Crystals of space group Pm compared by minimum direct gap and mean nearest-neighbour distance

We start from 14 crystals of space group Pm. For each of them the table gives the minimum direct gap and mean nearest-neighbour distance, calculated at the rev-vdW-DF2 level with Quantum ESPRESSO 7.5.

```
crystal      minimum direct gap (eV)  mean nearest-neighbour distance (Å)
Bi3SbTe6                       0.200                                 3.09
SnPb3Te2Se2                    0.267                                 3.04
Pb8Se5S3                       0.331                                 3.01
Pb8Te2Se3S3                    0.365                                 2.96
Ge8Te2Se3S3                    0.385                                 2.54
Ge8Te4Se3S                     0.414                                 2.63
Ge2Sn2TeS3                     0.502                                 2.58
Sc3SbTe4Se2                    0.560                                 2.80
GeSn3Se4                       0.806                                 2.72
Ge3PbSe3S                      0.851                                 2.56
GeSnPb2S4                      1.042                                 2.59
W2SeS3                         1.542                                 2.44
AlBN2                          3.053                                 1.54
AlB3N4                         3.590                                 1.54
```

In most cases, the crystal with the larger minimum direct gap has the smaller mean nearest-neighbour distance. The tendency does not hold for GeSn3Se4 and Ge8Te2Se3S3. The minimum direct gap of GeSn3Se4 is larger, 0.806 eV against 0.385 eV, but its mean nearest-neighbour distance, 2.72 Å, is larger than that of Ge8Te2Se3S3, 2.54 Å.